For 9 crystals of space group P6_3/mmc, the table gives the density and lattice parameter a. The calculations used BLYP as implemented in Quantum ESPRESSO.

```
crystal,density (g/cm³),a (Å)
TiMoN2,6.913,2.9078
TaMoN2,11.570,2.9493
NbMoN2,8.214,2.9551
V2GeC,6.206,3.0715
VC,4.769,3.5000
AlC,2.684,3.5034
YCuO2,4.742,3.5924
TaC,11.779,3.7485
NbC,6.339,3.7533
```

NbC has the largest lattice parameter a, at 3.7533 Å, and TiMoN2 the smallest, at 2.9078 Å. The density and the lattice parameter a show no clear relation in this table.